For 15 crystals of space group Pc that contain selenium, formation energy, mean nearest-neighbour distance and density were calculated with PBEsol, using VASP 6.6.1. The results are collected below. Mean atomic masses are taken from the formulas, not from the calculations.

```
crystal       mean atomic mass (u)  formation energy (eV/atom)  mean nearest-neighbour distance (Å)  density (g/cm³)
Bi4SeS                       157.8                       -0.08                                 2.81             9.29
Sn2Pb2TeSeS2                 115.3                       -0.44                                 2.90             7.07
Ag4TeSe                      106.3                       -0.03                                 2.73             8.55
HfSnSe4                      102.2                       -0.72                                 2.67             7.36
Sb4SeS                        99.7                       -0.02                                 2.70             6.44
HfVSe4                        90.9                       -0.83                                 2.45             7.03
ZnCd3Se4                      89.8                       -0.58                                 2.54             5.59
NaIn2AgSe4                    84.5                       -0.56                                 2.62             4.89
SnSeS                         76.6                       -0.29                                 2.46             4.36
HgSe2C2                       76.5                        0.61                                 1.72             4.87
Pd2SeS3                       64.7                       -0.31                                 2.22             5.59
GeSeS                         61.2                       -0.28                                 2.28             4.04
CdSe2C2                       58.9                        0.86                                 1.85             5.76
Ga2Cu2SeS3                    55.2                       -0.57                                 2.29             4.81
ZnSe2C2                       49.5                        0.82                                 1.82             5.40
```

Sn2Pb2TeSeS2 and HgSe2C2 mark the two ends of the range in mean nearest-neighbour distance, with 2.90 Å and 1.72 Å. Crystals with larger mean nearest-neighbour distances mostly have higher mean atomic masses as well. Ga2Cu2SeS3 and HgSe2C2 go against this. Ga2Cu2SeS3 has the larger mean nearest-neighbour distance (2.29 Å against 1.72 Å), yet its mean atomic mass, 55.2 u, is lower than that of HgSe2C2, 76.5 u. Down the group, the mean nearest-neighbour distance does not change in one direction: ZnSe2C2 1.82 Å, CdSe2C2 1.85 Å, HgSe2C2 1.72 Å.